**The formation energy, band gap and mean nearest-neighbour distance of crystals of space group C2/m that contain gallium from calculation**

Each row of the table is one of 16 crystals of space group C2/m that contain gallium. The columns give the formation energy, band gap and mean nearest-neighbour distance. All entries were obtained with PBEsol in the unnamed code.

```
crystal,formation energy (eV/atom),band gap (eV),mean nearest-neighbour distance (Å)
ScGa2Cu3O6,-1.6951,1.468,1.88
Zr6Al5Ga,-0.4747,0.000,2.94
GaInSe3,-0.4080,0.000,2.56
Sc3Al2GaN6,-1.3658,0.691,2.12
Sc6GaN7,-1.7708,0.191,2.20
LaGa2Ag3O6,-1.5155,1.047,2.06
YSc8AlGa2N12,-1.6036,0.258,2.17
AlGa2Cu3S6,-0.5075,0.653,2.19
Al2Ga2SiO8,-2.5283,3.541,1.78
Al2GaAg3O6,-1.7741,1.256,1.97
Al2GaInCu4O8,-1.6424,1.231,1.88
Cr2GaAuO4,-1.4199,0.000,2.00
Na4AlGaNi2F14,-2.6132,1.349,1.96
Sc2Ga2SiO8,-2.6351,3.351,1.88
V6Al5Ga,-0.2187,0.000,2.62
Ga4Ni3,-0.3094,0.000,2.40
```

Crystals with a larger band gap mostly have a smaller mean nearest-neighbour distance. AlGa2Cu3S6 and Cr2GaAuO4 go against this tendency. AlGa2Cu3S6 has the larger band gap, 0.653 eV against 0.000 eV. Yet its mean nearest-neighbour distance is larger, 2.19 Å against 2.00 Å.